The table below lists the substitution energy, distance to the site's neighbours and change in volume per atom of 7 point defects in crystals that contain tellurium, as calculated with PBE in the unnamed plane-wave code.

```
crystal     crystal structure                                                               defect  substitution energy (eV)  mean distance to neighbours (Å)  change in volume (%)
LaTe                rock salt                                           Hf-doped, cell of 32 atoms                      3.27                           3.0445                 -1.92
KBiTe2                   R-3m  P-doped, −0.8% biaxial strain in the (0001) plane, cell of 28 atoms                      1.89                           3.1740                 -0.51
Sb4Te4SeS                  P1                                           Bi-doped, cell of 30 atoms                      0.49                           3.0595                 -1.59
Lu8Te                   P-62m                                           La-doped, cell of 27 atoms                      0.23                           3.5559                  0.98
Mn3PdTe4                 C2/m                                           Cd-doped, cell of 32 atoms                      0.20                           3.0078                  1.98
AuGe2SbTe5               P3m1                                            I-doped, cell of 36 atoms                     -0.17                           3.1618                  1.94
NaSc2AgTe4             P4/mmm                                           Br-doped, cell of 32 atoms                     -0.22                           3.1056                 -0.04
```

The change in volume per atom and the substitution energy generally moved in opposite directions: a larger change in volume per atom mostly went with a lower substitution energy. This tendency did not hold for Cd-doped Mn3PdTe4 and Br-doped NaSc2AgTe4. Although Cd-doped Mn3PdTe4 had the larger change in volume per atom (1.98 % against -0.04 %), its substitution energy of 0.20 eV was higher than the -0.22 eV of Br-doped NaSc2AgTe4. Only neutral defects were considered, and the reference for exchanged atoms was the pure elements.